Maximum atomic spin moment and maximum gap near the Fermi level of point defects in crystals that contain oxygen

For 8 point defects in crystals that contain oxygen, the table gives the maximum atomic spin moment and maximum gap near the Fermi level as obtained from HSE06 calculations carried out with the unnamed plane-wave code. The geometries entering these calculations come from an earlier relaxation with LDA.

| crystal | crystal structure | defect | max. spin moment of an atom (μB) | max. gap near the Fermi level (eV) |
|---|---|---|---|---|
| CrAuO2 | C2/m | Cr-on-Au antisite, cell of 32 atoms | 3.14 | 0.82 |
| KCoO2 | P4/nmm | Pb-doped, cell of 32 atoms | 2.77 | 1.51 |
| La2O3 | C2/m | N-doped, −2.4% biaxial strain in the (10-10) plane, cell of 40 atoms | 0.69 | 2.60 |
| BaTiO3 | Amm2 | Ti vacancy, +2.4% biaxial strain in the (001) plane, cell of 29 atoms | 0.50 | 2.86 |
| Ba2ZrTiO6 | P4mm | Ti vacancy, cell of 39 atoms | 0.59 | 3.10 |
| AlInO3 | R3c | Al vacancy, cell of 39 atoms | 0.51 | 3.14 |
| La3LuO6 | Cm | La vacancy (site 3 of 3), cell of 29 atoms | 0.48 | 4.07 |
| YScAl2O6 | R3 | Hg-doped, cell of 40 atoms | 0.16 | 4.64 |

Of the crystals listed, Hg-doped YScAl2O6 has the largest maximum gap near the Fermi level, 4.64 eV, and the Cr-on-Au antisite in CrAuO2 the smallest, 0.82 eV. As a rule, though not always, a crystal with a larger maximum atomic spin moment has a smaller maximum gap near the Fermi level. The Ti vacancy in Ba2ZrTiO6 and the Ti vacancy in BaTiO3 go against this trend. The Ti vacancy in Ba2ZrTiO6 has the larger maximum atomic spin moment of the two (0.59 μB against 0.50 μB), yet its maximum gap near the Fermi level, 3.10 eV, is larger than that of the Ti vacancy in BaTiO3, 2.86 eV.